Band gap, density and lattice parameter a for a set of crystals of space group P-43m that contain nitrogen

This table gives calculated band gap, density and lattice parameter a for 7 crystals of space group P-43m that contain nitrogen. The method is AM05, and the calculations were done in VASP 6.6.1.

```
crystal,band gap (eV),density (g/cm³),a (Å)
GaSb3N4,0.000,6.221,5.0797
Y3GaN4,0.415,5.058,5.0508
Sc3GaN4,1.987,3.995,4.7672
ScGa3N4,2.444,5.335,4.5873
ScB3N4,2.802,3.583,3.9545
ScAl3N4,3.183,3.315,4.5000
GaAl3N4,3.331,4.013,4.4060
```

Among these crystals, GaSb3N4 has the largest lattice parameter a (5.0797 Å) and ScB3N4 the smallest lattice parameter a (3.9545 Å). Where the lattice parameter a is larger, the band gap is mostly smaller. Compare ScAl3N4 with ScB3N4. With 4.5000 Å against 3.9545 Å, ScAl3N4 has the larger lattice parameter a. Its band gap, however, is larger, at 3.183 eV against 2.802 eV. Replacing one element by the next one down its group raises the lattice parameter a each time: ScB3N4 3.9545 Å, ScAl3N4 4.5000 Å, ScGa3N4 4.5873 Å.

Calculated band gaps from AM05 are typically below the measured ones.